### Calculated density, maximum zone-centre phonon frequency without LO shift and minimum optical phonon frequency for crystals of space group Pm

For 9 crystals of space group Pm we have calculated the density, maximum zone-centre phonon frequency without LO shift and minimum optical phonon frequency with SevenNet-0, using SevenNet, and the results are collected in the following table.

```
crystal      density (g/cm³)  max. phonon at Γ, no LO shift (cm⁻¹)  min. optical phonon at Γ (cm⁻¹)
Co3PdSi2Ge2              7.6                                368.80                             93.5
Zr2TiWSi4                6.8                                381.72                             86.5
Mg3Zn2CdO6               4.4                                569.21                             69.1
MgZnCd2O4                5.4                                516.29                             66.4
CoPt2RuSi4               9.8                                344.02                             61.5
Cd2SeSO8                 4.7                               1082.31                             58.3
Ni2AuPtSi4               9.0                                377.05                             44.0
PdPtSiGe                10.4                                326.74                             21.8
HfWO5                    7.3                                864.34                            -56.8
```

The table suggests that the density generally runs against the maximum zone-centre phonon frequency without LO shift: crystals whose maximum zone-centre phonon frequency without LO shift is higher mostly have a density that is lower. The tendency does not hold for HfWO5 and MgZnCd2O4. With a higher maximum zone-centre phonon frequency without LO shift (864.34 cm⁻¹ against 516.29 cm⁻¹), HfWO5 still has a higher density (7.3 g/cm³ against 5.4 g/cm³). Splitting the table into the 3 crystals that contain platinum and those that do not, we find mean values of the density of 9.7 g/cm³ and 6.0 g/cm³ respectively.

The phonon table uses negative numbers to mark imaginary frequencies. Wherever such a value appears, the structure is not stable in this form.